Here we have 8 manganese vacancies, and for each of them the defect formation energy and maximum atomic spin moment as calculated with PBE. The calculations were run in VASP 6.6.1.

| crystal | crystal structure | defect | defect formation energy (eV) | max. spin moment of an atom (μB) |
|---|---|---|---|---|
| MnFe2Ge | R-3m | Mn vacancy, cell of 31 atoms | 1.49 | 2.61 |
| Mn2Al2GaGe | P4mm | Mn vacancy, cell of 23 atoms | 1.38 | 2.28 |
| MnFe7N2 | P4/mmm | Mn vacancy, cell of 39 atoms | 1.36 | 3.63 |
| MnAu2 | I4/mmm | Mn vacancy, cell of 26 atoms | 1.08 | 3.88 |
| MnPt | P4/mmm | Mn vacancy, cell of 31 atoms | 1.00 | 3.70 |
| Ta3Mn3Sb2 | Pmm2 | Mn vacancy (14-fold site), cell of 31 atoms | 0.72 | 2.50 |
| MnNiP | P-62m | Mn vacancy, cell of 26 atoms | 0.58 | 2.60 |
| Mn6SnBi | P-6m2 | Mn vacancy (10-fold site), cell of 23 atoms | 0.48 | 2.76 |

The defect formation energy spans from 0.48 eV for the Mn vacancy in Mn6SnBi up to 1.49 eV for the Mn vacancy in MnFe2Ge. In this set, the maximum atomic spin moment does not follow the defect formation energy in any recognisable way. A close match in defect formation energy does not guarantee one in maximum atomic spin moment. The Mn vacancy in Mn2Al2GaGe and the Mn vacancy in MnFe7N2, at 1.38 eV and 1.36 eV, have maximum atomic spin moments of 2.28 μB and 3.63 μB. The defects carry no charge, and the energies assume that atoms are exchanged with the pure elements.